Each row is one of 9 point defects in crystals that contain lithium, with its maximum atomic spin moment and gap between filled and empty levels as calculated with HSE03 in VASP 6.6.1. These calculations start from structures relaxed earlier with another method, namely PBEsol.

\begin{tabular}{lrrrr}
\hline
crystal & crystal structure & defect & max. spin moment of an atom (μB) & gap between filled and empty levels (eV) \\
\hline
SrLiTiH6 & F-43m & V-doped, cell of 36 atoms & 1.87 & 1.1 \\
Li2MnO2 & P-3m1 & 25\% N & 4.53 & 0.0 \\
LiH2N & I-4 & H vacancy (site 1 of 2), cell of 63 atoms & 0.59 & 2.5 \\
LiAg3I4 & P-43m & Zn-doped, cell of 32 atoms & 0.21 & 0.0 \\
Li6MgCl8 & Fm-3m & Cl vacancy (5-fold site), cell of 29 atoms & 0.06 & 0.9 \\
Li3P & P6\_3/mmc & Si-doped, +2\% biaxial strain in the (0001) plane, cell of 72 atoms & 0.16 & 0.2 \\
Li2ZrF6 & P-31m & Cu interstitial, cell of 28 atoms & 0.19 & 1.1 \\
Li3MnO2F2 & Cmmm & Ni-doped, cell of 32 atoms & 3.71 & 2.6 \\
Li4CdP2 & R-3m & P-on-Cd antisite, cell of 28 atoms & 0.16 & 0.4 \\
\hline
\end{tabular}

Here the gap between filled and empty levels doesn't say much about the maximum atomic spin moment, and the two don't line up in any clear way. Nothing in the table has a maximum atomic spin moment above that of Li2MnO2 with 25% N, 4.53 μB, or below that of the Cl vacancy in Li6MgCl8, 0.06 μB.